For 18 films with (100) faces, the work function and density of states near the Fermi level given below were calculated with PBE, using the unnamed plane-wave code.

```
crystal	crystal structure	film	work function (eV)	DOS within 0.2 eV of the Fermi level (states/eV per atom)
Hf4CdPt(100)	C2/m	5.8 Å	3.8	2.13
Rh5Ir(100)	–	13 Å, Rh at the surface	5.1	1.43
Hf3TaCdPt(100)	–	12 Å, Ta at the surface	4.0	1.21
FeNi3(100)	I4/mmm	7.1 Å	4.7	1.17
LaScTe(100)	P4/nmm	11.1 Å	3.0	1.15
Fe2Co3Pt(100)	–	8 Å, Pt at the surface	4.9	1.04
La2AlGa3Ni2(100)	Cmmm	8.5 Å	3.7	1.04
TiRuO4(100)	P-42_1m	4.7 Å	6.2	1.00
TaWSi2Ge2(100)	C2/m	4.1 Å	4.4	0.88
TaNi3(100)	Pmmn	8.5 Å	4.8	0.71
NiGe(100)	Pnma	5.4 Å	4.4	0.65
Ir5S2O8(100)	–	11 Å, S at the surface	5.4	0.62
Li2Mg(100)	Cmcm	9.8 Å	3.5	0.54
In4CuAg(100)	I422	13.8 Å	3.9	0.45
Al2Pt(100)	I4/mcm	12.2 Å	4.0	0.42
Ta3NbWC5(100)	–	9 Å, W at the surface	4.7	0.41
VO2(100)	P4_2/mnm	9.2 Å	5.7	0.40
Ta4NbC5(100)	C2/m	18.3 Å	4.2	0.31
```

The work function is largest for TiRuO4(100), at 6.2 eV, and smallest for LaScTe(100), at 3.0 eV. In this table the work function and the density of states near the Fermi level show no clear relation. Averaged over the 3 crystals that contain oxygen, the work function is 5.8 eV. Over the other crystals it is 4.2 eV.